## Defect formation energy and maximum gap near the Fermi level for a set of point defects in crystals that contain gallium

The table lists the defect formation energy and maximum gap near the Fermi level of 16 point defects in crystals that contain gallium, as calculated with r2SCAN in GPAW.

\begin{tabular}{lrrrr}
\hline
crystal & crystal structure & defect & defect formation energy (eV) & max. gap near the Fermi level (eV) \\
\hline
GaInAs2 & P-4m2 & Ga vacancy, cell of 31 atoms & 3.8 & 0.45 \\
Al2GaBAs4 & Pm & As vacancy (site 4 of 4), cell of 31 atoms & 3.5 & 0.40 \\
LiGaS2 & Pna2\_1 & S vacancy (site 2 of 2), cell of 31 atoms & 3.0 & 2.79 \\
AlGa2Sb3 & P3m1 & Ga vacancy (site 1 of 2), cell of 23 atoms & 2.5 & 0.52 \\
GaAlAs2 & Cm & As-on-Ga antisite (site 3 of 3), cell of 36 atoms & 2.4 & 0.42 \\
Ga2Te5 & I4/m & Te vacancy (3-fold site), cell of 27 atoms & 2.2 & 0.93 \\
Al4GaSb2As3 & Imm2 & As-on-Al antisite (next to 2 As and 2 Sb), cell of 30 atoms & 2.2 & 0.66 \\
GaCuTe2 & I-42d & Ga interstitial, cell of 33 atoms & 2.1 & 0.47 \\
GaAs & R-3m & Ga vacancy, cell of 27 atoms & 1.9 & 0.28 \\
GaSb3Te2Se4 & – & Sb vacancy (site 1 of 3), sheet, cell of 19 atoms & 1.9 & 0.26 \\
Ga2BiSe4 & P4/nnc & Ga interstitial, cell of 29 atoms & 1.3 & 1.61 \\
AgGaS2 & I-42d & Ag vacancy, cell of 31 atoms & 1.1 & 1.72 \\
GaCuS2 & I-42d & Cu vacancy, cell of 31 atoms & 0.9 & 1.57 \\
Ga3SbAs2 & Cm & Sb-on-As antisite (site 1 of 4), cell of 36 atoms & 0.5 & 0.59 \\
GaAlSb2 & P3m1 & Al-on-Ga antisite, cell of 36 atoms & -0.1 & 0.63 \\
AlGaInSb3 & P3m1 & Al-on-Ga antisite, cell of 24 atoms & -0.1 & 0.40 \\
\hline
\end{tabular}

The defect formation energy shows no clear dependence on the maximum gap near the Fermi level among these crystals. The 3 crystals that contain sulfur have a mean maximum gap near the Fermi level of 2.03 eV, against 0.59 eV for the remaining ones. Among the crystals listed, the S vacancy in LiGaS2 has the largest maximum gap near the Fermi level, at 2.79 eV, and the Sb vacancy in GaSb3Te2Se4 the smallest, at 0.26 eV. The energies listed are for neutral defects, the atoms being exchanged with the pure elements.